Crystals of space group P31m that contain lead: lattice parameter c, volume per atom and band gap

This table contains 6 crystals of space group P31m that contain lead with their lattice parameter c, volume per atom and band gap, calculated with PBEsol in VASP.

| crystal | c (Å) | volume per atom (Å³) | band gap (eV) |
|---|---|---|---|
| Hg3Pb3TeSe2S3 | 8.2255 | 31.5 | 0.34 |
| Pb3SeS2 | 6.0079 | 32.6 | 1.13 |
| PtPb2 | 5.9702 | 25.0 | 0.00 |
| Si3GePb2C6 | 5.4710 | 12.9 | 1.17 |
| Si3Ge2PbC6 | 5.3120 | 12.0 | 1.66 |
| Si5PbC6 | 5.2161 | 11.4 | 2.03 |

Crystals with a larger volume per atom tend to have a larger lattice parameter c. One exception: volume per atom is 32.6 Å³ for Pb3SeS2 and 31.5 Å³ for Hg3Pb3TeSe2S3, while lattice parameter c is 6.0079 Å for Pb3SeS2 and 8.2255 Å for Hg3Pb3TeSe2S3, so the lattice parameter c of Pb3SeS2 is smaller despite its larger volume per atom. Among the crystals listed, lattice parameter c is largest for Hg3Pb3TeSe2S3 and smallest for Si5PbC6, with 8.2255 Å and 5.2161 Å respectively.